**Crystals that contain oxygen: refractive index at 589 nm, mean nearest-neighbour distance and formation energy**

We report the refractive index at 589 nm, mean nearest-neighbour distance and formation energy of 17 crystals that contain oxygen, calculated at the HSE06 level with VASP. Mean atomic mass is derived from composition, not from the calculations.

```
crystal           structure  refractive index at 589 nm  mean atomic mass (u)  mean nearest-neighbour distance (Å)  formation energy (eV/atom)
La2ScAlO6               R-3                        2.03                 44.58                                2.029                      -3.595
YAlO3      cubic perovskite                        1.96                 32.78                                1.990                      -3.399
Sr2TaAlO6            P4/mmm                        1.99                 47.92                                2.103                      -3.162
KNbO3                   R3m                        2.12                 36.00                                2.051                      -2.653
NaNbO3                 P4mm                        2.08                 32.78                                2.020                      -2.633
Mg5CdO6               P-6m2                        1.69                 27.49                                2.059                      -2.437
LiVO3                   R-3                        2.29                 21.18                                1.777                      -2.416
Ba3PbO4                Amm2                        2.15                 85.40                                2.505                      -2.254
Mg5HgO6               P-6m2                        1.70                 34.84                                2.060                      -2.252
Ba2BiSbO6               R-3                        2.14                 70.14                                2.180                      -2.097
ZrGeO3     cubic perovskite                        2.62                 42.37                                2.217                      -2.083
W3MoO12                I4mm                        2.46                 52.47                                1.805                      -2.061
GeSiO3     cubic perovskite                        2.40                 29.74                                1.932                      -1.727
VAgO3                   R-3                        2.50                 41.36                                1.855                      -1.716
SiSn6O8               F-43m                        2.27                 57.89                                1.937                      -1.585
SiPb6O8               F-43m                        2.14                 93.29                                1.995                      -1.486
VAuO3                   R-3                        2.98                 59.18                                1.862                      -1.408
```

In general, refractive index at 589 nm and formation energy rise together in this set. This does not hold for KNbO3 and Mg5HgO6: KNbO3 has the higher refractive index at 589 nm (2.12 against 1.70), but its formation energy is lower (-2.653 eV/atom against -2.252 eV/atom).

KNbO3 and SiPb6O8 have nearly equal refractive indices at 589 nm (2.12 and 2.14) but clearly different formation energies (-2.653 eV/atom and -1.486 eV/atom). Crystals that contain vanadium (3 in total) have a mean refractive index at 589 nm of 2.59, against 2.12 for the others. The highest refractive index at 589 nm in the table belongs to VAuO3 (2.98), the lowest to Mg5CdO6 (1.69).